## Data for crystals of space group P4/mmm: formation energy and effective electron mass

The table below lists the formation energy and effective electron mass of 9 crystals of space group P4/mmm, as calculated with PBE in GPAW.

\begin{tabular}{lrr}
\hline
crystal & formation energy (eV/atom) & electron mass (mₑ) \\
\hline
BaZr2PbO6 & -2.8638 & 0.9 \\
ZrHfO4 & -3.3861 & 0.9 \\
CsYTi2O6 & -2.8128 & 0.6 \\
BaSc2HfO6 & -2.8446 & 0.6 \\
Hf3SnO8 & -2.8737 & 0.4 \\
HfSnPb2O6 & -1.9074 & 0.3 \\
BaSn3Pb2O9 & -1.6094 & 0.2 \\
BaCaSn2O6 & -2.1151 & 0.2 \\
Tl2SnPbI6 & -0.6163 & 0.1 \\
\hline
\end{tabular}

A higher formation energy tends to go with a smaller effective electron mass in this table. This does not hold for CsYTi2O6 and Hf3SnO8. The formation energy of CsYTi2O6 is higher (-2.8128 eV/atom against -2.8737 eV/atom), but its effective electron mass is larger (0.6 mₑ against 0.4 mₑ).

A similar formation energy does not imply a similar effective electron mass: BaZr2PbO6 and Hf3SnO8, at -2.8638 eV/atom and -2.8737 eV/atom, have an effective electron mass of 0.9 mₑ and 0.4 mₑ respectively. The 5 crystals that contain tin have a mean formation energy of -1.8244 eV/atom, the others one of -2.9768 eV/atom. The formation energy ranges from -3.3861 eV/atom for ZrHfO4 to -0.6163 eV/atom for Tl2SnPbI6.